The table below lists the effective hole mass, band gap and effective electron mass of 7 crystals that contain nitrogen, all calculated with TPSS in VASP 6.6.1. The crystal structures had already been relaxed with r2SCAN+rVV10 before these calculations were made.

| crystal | structure | hole mass (mₑ) | band gap (eV) | electron mass (mₑ) |
|---|---|---|---|---|
| B3PN2 | R32 | 0.9 | 1.77 | 1.127 |
| B3SbN2 | R32 | 1.5 | 0.43 | 0.856 |
| B3AsN2 | R32 | 1.0 | 1.09 | 0.847 |
| ScBN2 | Pmm2 | 1.1 | 0.40 | 0.529 |
| GaB2N3 | Cmcm | 0.8 | 2.53 | 0.517 |
| AlBN2 | Pmm2 | 1.7 | 2.73 | 0.466 |
| InB2N3 | Cmcm | 0.6 | 0.77 | 0.432 |

In this table, the effective hole mass does not rise or fall in any consistent way with the effective electron mass. Where only one element changes, going down a group of the periodic table, the effective hole mass climbs each time (B3PN2 0.9 mₑ, B3AsN2 1.0 mₑ, B3SbN2 1.5 mₑ). No crystal in the table has an effective hole mass above that of AlBN2, which comes to 1.7 mₑ, and none falls below that of InB2N3, at 0.6 mₑ. The effective electron mass of B3SbN2 (0.856 mₑ) is close to that of B3AsN2 (0.847 mₑ), but the effective hole mass is not: 1.5 mₑ for B3SbN2, 1.0 mₑ for B3AsN2.